We calculated the effective hole mass, formation energy and density of 12 crystals that contain sulfur. The method was r2SCAN, and the program was VASP 6.6.1.

```
crystal,structure,hole mass (mₑ),formation energy (eV/atom),density (g/cm³)
AlIn3S6,R3,0.71,-0.85,4.5
Zn6Te5S,P-4m2,0.26,-0.61,5.5
IrHS2,R3m,0.96,-0.37,6.4
Zr2HfTiS6O2,C2,0.81,-1.91,4.0
PtSnS4,P-4m2,0.98,-0.50,5.5
Mg3Zn3SeS5,P3m1,0.47,-1.28,3.3
Mg3Zn2BeCd2S8,Cmm2,0.61,-1.19,3.4
HfTiPt2S8,C2/m,0.57,-0.97,5.9
ZnPbSeS,P3m1,0.68,-0.63,5.8
BaCa2PbBiSbS,I4mm,0.32,-1.20,5.4
Mg5Te4S,R3m,0.54,-1.13,3.5
Cu2ZnSnS4,I-4,0.32,-0.58,4.6
```

Sorting by formation energy roughly sorts the crystals by density as well. Where the formation energy is higher, the density is usually higher. Compare Cu2ZnSnS4 with HfTiPt2S8. The formation energy is -0.58 eV/atom for Cu2ZnSnS4 and -0.97 eV/atom for HfTiPt2S8. The density, however, is 4.6 g/cm³ for Cu2ZnSnS4 and 5.9 g/cm³ for HfTiPt2S8, so that of Cu2ZnSnS4 is lower. Of all crystals listed, IrHS2 has the highest density (6.4 g/cm³). Mg3Zn3SeS5 has the lowest density (3.3 g/cm³).